For 14 crystals of three elements, we collect here the maximum zone-centre phonon frequency without LO shift, density and mean nearest-neighbour distance as calculated with PET-MAD-S 1.6 using UPET 0.3.1.

| crystal | structure | max. phonon at Γ, no LO shift (cm⁻¹) | density (g/cm³) | mean nearest-neighbour distance (Å) |
|---|---|---|---|---|
| ZrTiH2 | Pm | 1538.3 | 5.093 | 1.92 |
| TiWO5 | Pm | 960.1 | 6.175 | 1.84 |
| Si7PbC8 | P3m1 | 901.6 | 4.596 | 1.90 |
| Al4RuOs | C2/m | 457.8 | 7.994 | 2.59 |
| Ta2Nb3P5 | R-3m | 434.0 | 8.041 | 2.49 |
| Ti3SiGe2 | P6_3/mmc | 381.9 | 5.128 | 2.57 |
| PdMoS4 | Imma | 370.7 | 4.757 | 2.41 |
| K6Br3N | Fm-3m | 326.5 | 2.109 | 2.96 |
| HfTiGe2 | P2_1/m | 259.8 | 8.988 | 2.63 |
| CaPdBr6 | R-3 | 241.9 | 4.516 | 2.55 |
| Na2LiTe3 | Cmcm | 209.4 | 4.065 | 3.07 |
| GaIr2Sb | P-6m2 | 189.4 | 13.349 | 2.61 |
| Au6SnSb | Pmm2 | 126.1 | 14.996 | 2.86 |
| Pb8Te7Se | C2/m | 124.5 | 7.926 | 3.23 |

The maximum zone-centre phonon frequency without LO shift spans from 124.5 cm⁻¹ for Pb8Te7Se up to 1538.3 cm⁻¹ for ZrTiH2. The mean nearest-neighbour distance and the maximum zone-centre phonon frequency without LO shift tend to run counter to each other, with a larger mean nearest-neighbour distance generally accompanied by a lower maximum zone-centre phonon frequency without LO shift. Not every crystal follows this pattern. Compare Al4RuOs and PdMoS4, whose mean nearest-neighbour distance values are 2.59 Å and 2.41 Å, respectively. Although the mean nearest-neighbour distance of Al4RuOs is larger, its maximum zone-centre phonon frequency without LO shift (457.8 cm⁻¹) is higher than that of PdMoS4 (370.7 cm⁻¹).